The table lists lattice parameter b, volume per atom and lattice parameter c for 7 crystals of space group Cmmm that contain selenium, calculated with CHGNet 0.3.0 in the chgnet package.

```
crystal	b (Å)	volume per atom (Å³)	c (Å)
NbFeSe2O2	9.181	16.4	3.1110
NbGaSe2O2	9.130	16.9	3.2220
NbAlSe2O2	8.927	16.0	3.3447
NbVSe4	8.888	22.5	3.4801
TaVSe4	8.922	22.9	3.5391
HfSnSe4	9.409	27.9	3.9720
SnPb3Se4	12.358	29.4	4.3755
```

At 4.3755 Å, the lattice parameter c of SnPb3Se4 is the largest lattice parameter c in the table. At 3.1110 Å, that of NbFeSe2O2 is the smallest lattice parameter c. A larger lattice parameter c tends to go with a larger volume per atom, with some exceptions. The trend does not hold for NbAlSe2O2 and NbFeSe2O2. NbAlSe2O2 has the larger lattice parameter c, 3.3447 Å against 3.1110 Å, but its volume per atom is smaller, 16.0 Å³ against 16.4 Å³.